Calculated maximum zone-centre phonon frequency without LO shift, elastic constant C44 and Young's modulus across crystals that contain silver

The table below lists maximum zone-centre phonon frequency without LO shift, elastic constant C44 and Young's modulus for 8 crystals that contain silver, all calculated with PBEsol in Quantum ESPRESSO 7.5.

```json
[
  {"crystal": "AgBO2 (I-42d)", "max. phonon at Γ, no LO shift (cm⁻¹)": 948, "C44 (GPa)": 95.02, "Young's modulus (GPa)": 223},
  {"crystal": "LiAgPtSn (F-43m)", "max. phonon at Γ, no LO shift (cm⁻¹)": 332, "C44 (GPa)": 60.10, "Young's modulus (GPa)": 56},
  {"crystal": "LiInAgPd (F-43m)", "max. phonon at Γ, no LO shift (cm⁻¹)": 344, "C44 (GPa)": 57.19, "Young's modulus (GPa)": 59},
  {"crystal": "Li2AlAg (F-43m)", "max. phonon at Γ, no LO shift (cm⁻¹)": 405, "C44 (GPa)": 53.09, "Young's modulus (GPa)": 79},
  {"crystal": "CuAgSn2 (P-3m1)", "max. phonon at Γ, no LO shift (cm⁻¹)": 207, "C44 (GPa)": 41.22, "Young's modulus (GPa)": 81},
  {"crystal": "AgWO3 (cubic perovskite)", "max. phonon at Γ, no LO shift (cm⁻¹)": 638, "C44 (GPa)": 24.01, "Young's modulus (GPa)": 166},
  {"crystal": "YAgS2 (R-3m)", "max. phonon at Γ, no LO shift (cm⁻¹)": 273, "C44 (GPa)": 7.38, "Young's modulus (GPa)": 51},
  {"crystal": "AgI (wurtzite)", "max. phonon at Γ, no LO shift (cm⁻¹)": 124, "C44 (GPa)": 5.42, "Young's modulus (GPa)": 18}
]
```

Of all entries, AgBO2 has the highest maximum zone-centre phonon frequency without LO shift, at 948 cm⁻¹, and AgI the lowest, at 124 cm⁻¹. As a rule, crystals with a higher maximum zone-centre phonon frequency without LO shift here also have a higher Young's modulus, though not every pair follows it. Look at LiAgPtSn and CuAgSn2 to see that the rule is not strict: LiAgPtSn has a higher maximum zone-centre phonon frequency without LO shift (332 cm⁻¹ against 207 cm⁻¹), but a lower Young's modulus (56 GPa against 81 GPa).